The minimum optical phonon frequency, longitudinal speed of sound and Poisson's ratio of 9 crystals of space group P6_3mc were calculated with PET-OMat-S in UPET and are gathered in the table that follows.

```
crystal	min. optical phonon at Γ (cm⁻¹)	longitudinal speed of sound (km/s)	Poisson's ratio
AlGaInSb3	24	3.849	0.270
AlGaInAs3	31	4.605	0.263
AlGaInP3	39	5.758	0.262
VSbC2	53	5.277	0.342
Ge3C	56	5.105	0.266
AlGaInN3	58	6.976	0.263
LiFeN	58	5.494	0.303
TiAlWC	65	6.231	0.232
NbNiGe	137	5.666	0.298
```

There is a broad tendency for the minimum optical phonon frequency to follow the longitudinal speed of sound, so that a higher longitudinal speed of sound mostly comes with a higher minimum optical phonon frequency. Among the crystals that break the pattern are AlGaInN3 and NbNiGe, where a higher longitudinal speed of sound for AlGaInN3 (6.976 km/s against 5.666 km/s) goes with a lower minimum optical phonon frequency (58 cm⁻¹ against 137 cm⁻¹).